Using GPAW 26.7.0 at the r2SCAN level, we calculated the volume per atom and effective hole mass of 12 crystals that contain oxygen. The values are listed below.

| crystal | volume per atom (Å³) | hole mass (mₑ) |
|---|---|---|
| MgO (wurtzite) | 11.833 | 1.089 |
| Si2GeSnO8 (P3) | 18.108 | 2.548 |
| Hf2TiO6 (P-3m1) | 10.287 | 0.704 |
| Ti3ZnCdO8 (R3m) | 11.980 | 1.986 |
| ZnGeO3 (R3c) | 9.490 | 2.463 |
| Si2SnPbO8 (Imm2) | 10.403 | 1.532 |
| ZrHf2O6 (P-3m1) | 10.834 | 0.709 |
| NaCoO2 (R-3m) | 9.362 | 4.198 |
| CaCO3 (R-3c) | 12.304 | 2.721 |
| TaPb2BiO6 (Fm-3m) | 15.473 | 0.334 |
| BaZr2PbO6 (Amm2) | 14.732 | 1.641 |
| LaAl2BiO6 (P-3m1) | 13.250 | 1.980 |

The volume per atom ranges from 9.362 Å³ for NaCoO2 to 18.108 Å³ for Si2GeSnO8. The effective hole mass and the volume per atom do not appear to be related in any clear way for these crystals.